Point defects in crystals that contain cobalt compared by density of states near the Fermi level and maximum atomic spin moment

Here we look at 14 point defects in crystals that contain cobalt. For each one, the table gives the density of states near the Fermi level and maximum atomic spin moment, calculated with PBE using VASP.

| crystal | crystal structure | defect | DOS within 0.4 eV of the Fermi level (states/eV per atom) | max. spin moment of an atom (μB) |
|---|---|---|---|---|
| Al3CoNiPt | C2/m | Au-doped, cell of 24 atoms | 0.52 | 0.5 |
| CrCo2Si | Heusler | Sn-doped, cell of 32 atoms | 0.65 | 2.2 |
| YGa5Co | P4/mmm | Mn-doped, cell of 28 atoms | 0.38 | 1.6 |
| CaCo2As2 | I4/mmm | 25% Ge | 0.66 | 0.5 |
| Zr2VCoH6 | Amm2 | Hf-doped, cell of 30 atoms | 0.43 | 0.9 |
| CaCoAgAs2 | I-4m2 | Pd-doped, cell of 30 atoms | 0.63 | 1.2 |
| Co2Cu3 | R-3m | 25% Ni | 0.86 | 1.6 |
| Fe7Co | Im-3m | Fe-on-Co antisite, cell of 32 atoms | 0.83 | 2.4 |
| CoNiGe2 | Pmc2_1 | 12.5% Fe, +2% biaxial strain in the (100) plane | 0.47 | 1.1 |
| FeCoB2 | Pmn2_1 | Co-on-B antisite (site 2 of 2), cell of 32 atoms | 0.72 | 1.6 |
| TaCo2 | P6_3/mmc | Ru-doped, cell of 36 atoms | 1.42 | 0.5 |
| TaAlCo2 | P4/mmm | 12.5% V | 0.75 | 0.5 |
| Co2Si | Pnma | In-doped, cell of 24 atoms | 1.04 | 0.7 |
| Co3Ge2 | P-6m2 | Si-doped, cell of 30 atoms | 1.05 | 0.9 |

The highest density of states near the Fermi level belongs to Ru-doped TaCo2 (1.42 states/eV per atom), and the lowest to Mn-doped YGa5Co (0.38 states/eV per atom). In this table, the maximum atomic spin moment and the density of states near the Fermi level are not related in any clear way.